For each of 14 crystals that contain boron, we calculated the formation energy, refractive index and birefringence with PBEsol, using VASP 6.6.1.

| crystal | structure | formation energy (eV/atom) | long-wavelength refractive index | birefringence, extraordinary less ordinary index |
|---|---|---|---|---|
| B4PN3 | P-43m | -0.6646 | 2.48 | 0.000 |
| KB3H3 | Fm-3m | -0.2871 | 1.72 | 0.000 |
| CsKB6H6 | F-43m | -0.2872 | 1.70 | 0.000 |
| CsBe2BO3F2 | R32 | -2.8880 | 1.53 | -0.066 |
| CaAlSnBO6 | R3 | -2.4587 | 1.85 | -0.150 |
| RbBe2BO3F2 | R32 | -2.8859 | 1.50 | -0.081 |
| BN | zinc blende | -1.3886 | 2.15 | 0.000 |
| BSb | zinc blende | 0.3691 | 3.36 | 0.000 |
| KMgBO3 | P6_3/mmc | -2.4527 | 1.70 | -0.074 |
| CsB3H3 | Fm-3m | -0.3043 | 1.70 | 0.000 |
| LiBe2BO3F2 | R32 | -2.7559 | 1.56 | -0.080 |
| KBe2BO3F2 | R32 | -2.8832 | 1.49 | -0.092 |
| MgHfB2O6 | R-3 | -2.9403 | 1.87 | -0.133 |
| GaBP2O8 | P-4 | -2.2830 | 1.61 | 0.037 |

Of all the crystals in the table, GaBP2O8 has the highest birefringence (0.037) and CaAlSnBO6 has the lowest birefringence (-0.150). There is a general trend for the birefringence and the formation energy to rise together, although it does not hold for every crystal. The trend has exceptions. CsBe2BO3F2 has a higher birefringence than CaAlSnBO6 (-0.066 against -0.150), yet its formation energy, -2.8880 eV/atom, is lower than that of CaAlSnBO6, -2.4587 eV/atom.